## Calculated maximum atomic spin moment and density of states near the Fermi level for point defects in crystals that contain gallium

Table lists 13 point defects in crystals that contain gallium with maximum atomic spin moment and density of states near the Fermi level, calculated with PBEsol in GPAW.

```
crystal      crystal structure                                                defect  max. spin moment of an atom (μB)  DOS within 0.4 eV of the Fermi level (states/eV per atom)
AlGa5Sb3As3                 R3                            Fe-doped, cell of 24 atoms                               2.7                                                       0.25
Ga2NiS4                      –      S vacancy (4-fold site), sheet, cell of 27 atoms                               1.0                                                       0.36
MnGa4                    Im-3m                   Ga-on-Mn antisite, cell of 30 atoms                               0.9                                                       0.42
GaFe2Co3                P4/mmm  Co vacancy (next to 6 Co and 8 Fe), cell of 23 atoms                               2.8                                                       0.57
MnGa                    P4/mmm       25% Mo, +1.5% biaxial strain in the (001) plane                               2.7                                                       0.57
GaFeCo2                Heusler                            Sn-doped, cell of 32 atoms                               2.7                                                       0.60
GaCo                 CsCl type                            Sn-doped, cell of 32 atoms                               0.2                                                       0.61
MnGa2Co                 I4/mmm                   Mn-on-Co antisite, cell of 32 atoms                               2.6                                                       0.69
MnGaCo2                Heusler                            Cr-doped, cell of 32 atoms                               2.6                                                       0.75
GaFe3                 P6_3/mmc                            Cd-doped, cell of 24 atoms                               2.2                                                       0.78
Ga2Fe6C                 P4/mmm                                                25% Zn                               2.2                                                       0.81
Hf6Ga2Fe                 P-62m    Fe-on-Hf antisite (13-fold site), cell of 27 atoms                               2.3                                                       0.98
GaCo3                 P6_3/mmc                            Ge-doped, cell of 24 atoms                               1.3                                                       1.35
```

In this set, density of states near the Fermi level does not follow maximum atomic spin moment in any clear way. The largest maximum atomic spin moment belongs to the Co vacancy in GaFe2Co3 (2.8 μB) and the smallest to Sn-doped GaCo (0.2 μB).